Each row gives surface energy and band gap for one of 10 films with (11-20) faces. The numbers were calculated with LDA, using VASP.

| crystal | crystal structure | film | surface energy (J/m²) | band gap (eV) |
|---|---|---|---|---|
| Ti2CN(11-20) | R-3m | 6.0 Å | 3.7 | 0.0 |
| AuPd(11-20) | R-3m | 7.0 Å | 1.8 | 0.0 |
| SrHfN2(11-20) | R-3m | 9.9 Å | 1.7 | 0.7 |
| MgSiO3(11-20) | R-3 | 4.7 Å | 1.7 | 3.9 |
| HfSiC2(11-20) | P3m1 | 10.0 Å | 1.6 | 1.3 |
| SrPtAs(11-20) | P6_3/mmc | 8.4 Å | 1.1 | 0.0 |
| GaAlP2(11-20) | P3m1 | 11.5 Å | 1.0 | 1.4 |
| Zn5Se2S3(11-20) | R3m | 5.7 Å | 0.6 | 2.3 |
| InCuPI(11-20) | R3m | 18.6 Å | 0.5 | 0.8 |
| VTl2CS(11-20) | P-6m2 | 6.8 Å | 0.4 | 0.0 |

The highest surface energy in the table belongs to Ti2CN(11-20), at 3.7 J/m². The lowest belongs to VTl2CS(11-20), at 0.4 J/m². The table shows no clear link between band gap and surface energy.